# Calculated volume per atom and density for crystals that contain lithium

We start from a table of 7 crystals that contain lithium. The columns give the volume per atom and density, which were obtained from rigid-ion Morse calculations run in LAMMPS. The mean atomic mass listed here follows from the formula and does not depend on the calculations.

```
crystal,volume per atom (Å³),density (g/cm³),mean atomic mass (u)
Li2O (antifluorite),8.2,2.01,10
Li8GeO6 (P6_3cm),9.6,2.59,15
Li6ZnO4 (P4_2/nmc),9.1,2.85,16
BaLi2O2 (I4_1/amd),16.3,3.74,37
Li8SnO6 (P6_3cm),10.1,2.96,18
Li8SiO6 (P6_3cm),9.3,2.15,12
Li6CoO4 (P4_2/nmc),9.1,2.72,15
```

There is a clear tendency here: where the mean atomic mass is higher, the volume per atom is usually larger too. Compare Li6ZnO4 and Li8GeO6. Li6ZnO4 has the higher mean atomic mass, 16 u against 15 u. But its volume per atom, 9.1 Å³, is smaller than the 9.6 Å³ of Li8GeO6. The volume per atom ranges from 8.2 Å³ for Li2O up to 16.3 Å³ for BaLi2O2. In the sequence Li8SiO6 9.3 Å³, Li8GeO6 9.6 Å³, Li8SnO6 10.1 Å³, only one element is replaced by the next one down its group, and each step raises the volume per atom.